Here you will find calculated values of the Poisson's ratio and transverse speed of sound for 13 crystals that contain tantalum. The calculations were done with PET-OMAD-S in UPET. The mean atomic mass in the table is not a result of the calculations. It follows directly from the chemical formula.

| crystal | Poisson's ratio | transverse speed of sound (km/s) | mean atomic mass (u) |
|---|---|---|---|
| Ta3Pt (Pm-3n) | 0.309 | 2.33 | 184 |
| TaNbBi2 (Pc) | 0.339 | 1.82 | 173 |
| TaGe (rock salt) | 0.348 | 2.02 | 127 |
| Ta4BC (P4/nbm) | 0.261 | 3.03 | 124 |
| TaCu (P4/mmm) | 0.338 | 2.14 | 122 |
| TaNb3Bi2P2 (Pmm2) | 0.313 | 2.48 | 117 |
| TaNb3BiAsP2 (Pmm2) | 0.325 | 2.58 | 101 |
| TaZn3 (Cu3Au type) | 0.256 | 2.62 | 94 |
| TaWMo2Si4Ge4 (Imm2) | 0.201 | 3.84 | 80 |
| TiTa4NbC6 (Cm) | 0.270 | 3.61 | 78 |
| TaMoC2 (Pmm2) | 0.262 | 3.80 | 75 |
| TiTaSi2C4 (P3m1) | 0.317 | 3.73 | 42 |
| K2TaPO6 (Fm-3m) | 0.208 | 5.02 | 39 |

Looking at the Poisson's ratio and the transverse speed of sound side by side, one tends to fall as the other rises. Not every pair follows the trend. TiTaSi2C4, whose Poisson's ratio is higher than that of TaZn3 (0.317 versus 0.256), has a transverse speed of sound of 3.73 km/s, which is higher than the 2.62 km/s found for TaZn3. TaNb3BiAsP2 and Ta3Pt also go against the tendency. Of the two, TaNb3BiAsP2 has the higher Poisson's ratio (0.325 versus 0.309), and still its transverse speed of sound is higher, with 2.58 km/s for TaNb3BiAsP2 against 2.33 km/s for Ta3Pt. The Poisson's ratio ranges from 0.201 for TaWMo2Si4Ge4 to 0.348 for TaGe. The mean Poisson's ratio is 0.326 for the 3 crystals that contain bismuth and 0.277 for all the others.